**Calculated maximum gap near the Fermi level and change in volume per atom for point defects in crystals that contain oxygen**

Using VASP with PBEsol, we calculated the maximum gap near the Fermi level and change in volume per atom for 8 point defects in crystals that contain oxygen. The table shows what came out.

```
crystal   crystal structure                                                                defect  max. gap near the Fermi level (eV)  change in volume (%)
Co3O4                 Fd-3m                                            Mg-doped, cell of 28 atoms                                 0.2                   1.0
Zr3HfO8                Amm2                                                               12.5% N                                 1.7                   2.5
Rh2O3                  R-3c                                                               16.7% N                                 0.4                  −0.6
NiO                    R-3m                                             P-doped, cell of 28 atoms                                 0.3                   3.0
Sr5CdO6                Pmmm                                            Pb-doped, cell of 24 atoms                                 1.6                   0.2
MgZnSiO4         I2_12_12_1                                            Ga-doped, cell of 28 atoms                                 2.9                   1.5
KNbO3                   R3m                                            Sr-doped, cell of 35 atoms                                 1.7                  −1.1
SrTiO3               P4/mmm  Ta-doped, −0.75% biaxial strain in the (001) plane, cell of 40 atoms                                 2.0                   0.7
```

Knowing the maximum gap near the Fermi level of a crystal here tells us little about its change in volume per atom. The maximum gap near the Fermi level spans from 0.2 eV for Mg-doped Co3O4 to 2.9 eV for Ga-doped MgZnSiO4.